Table of work function and surface energy for films that contain nickel

In this exercise we look at 7 films that contain nickel. Their work function and surface energy were calculated with PBEsol, using SIESTA, and are listed in the table.

```
crystal,crystal structure,film,work function (eV),surface energy (J/m²)
NiSi(001),P2_13,4.5 Å,4.732,1.389
Ni2Cu3(100),C2/m,10.8 Å,4.614,2.857
NiTe2(10-10),CdI2 type,9.9 Å,4.650,0.758
CoNiPt(11-20),P3m1,6.5 Å,4.612,2.645
La2InNi2(100),P4/mbm,11.3 Å,2.173,1.408
CoNi2Si6(100),I4/mmm,3.8 Å,4.561,1.750
NiCuAgSn(110),F-43m,8.7 Å,4.365,1.226
```

No clear connection between surface energy and work function appears among the crystals listed. Ni2Cu3(100) has the highest surface energy in the table, 2.857 J/m², and NiTe2(10-10) the lowest, 0.758 J/m².